**Calculated electron affinity, mean nearest-neighbour distance and ionisation energy of films that contain arsenic**

For 18 films that contain arsenic, the electron affinity, mean nearest-neighbour distance and ionisation energy were calculated with PBE, using GPAW 26.7.0. The results are given in the table below.

| crystal | crystal structure | film | electron affinity (eV) | mean nearest-neighbour distance (Å) | ionisation energy (eV) |
|---|---|---|---|---|---|
| AlInAsP(11-20) | P3m1 | 4.1 Å | 3.64 | 2.4132 | 5.62 |
| InAs(001) | Pa-3 | 3.8 Å | 3.61 | 2.6245 | 5.31 |
| Ga2AsP(11-20) | R3m | 9.8 Å | 4.18 | 2.4083 | 5.13 |
| Al5B5Sb2As8(11-20) | – | 9 Å, Sb at the surface | 4.32 | 2.1868 | 4.73 |
| AlAs(11-20) | wurtzite | 4.0 Å | 3.68 | 2.4216 | 5.70 |
| AlBAs2(11-20) | R3m | 9.3 Å | 4.49 | 2.1667 | 4.92 |
| AlIn2As3(11-20) | P3m1 | 6.4 Å | 4.56 | 2.5631 | 5.09 |
| BeGeAsP(11-20) | R3m | 7.6 Å | 4.77 | 2.2343 | 5.12 |
| Ga3Sb2As(11-20) | P3m1 | 4.3 Å | 3.87 | 2.5478 | 4.98 |
| AlIn2SbAs2(100) | Imm2 | 8.7 Å | 3.95 | 2.6030 | 4.86 |
| MgSiAs2(110) | I-42d | 4.2 Å | 4.24 | 2.3599 | 5.38 |
| Ga5Sb4As(100) | Imm2 | 4.3 Å | 3.89 | 2.5684 | 4.93 |
| Al2GaSbAs2(010) | Cm | 4.2 Å | 3.62 | 2.4697 | 5.34 |
| Al4InAs2P3(010) | Cm | 6.0 Å | 4.94 | 2.4011 | 5.43 |
| GaIn2Sb2As(010) | Imm2 | 20.2 Å | 4.49 | 2.6613 | 4.54 |
| GaInSbAs(11-20) | P3m1 | 8.7 Å | 3.97 | 2.5724 | 4.86 |
| YZnAsO(100) | P4/nmm | 7.9 Å | 2.68 | 2.3092 | 3.63 |
| In2AsP(11-20) | R3m | 4.3 Å | 3.57 | 2.5461 | 5.26 |

Knowing the mean nearest-neighbour distance of a crystal in this table gives no clear indication of its electron affinity.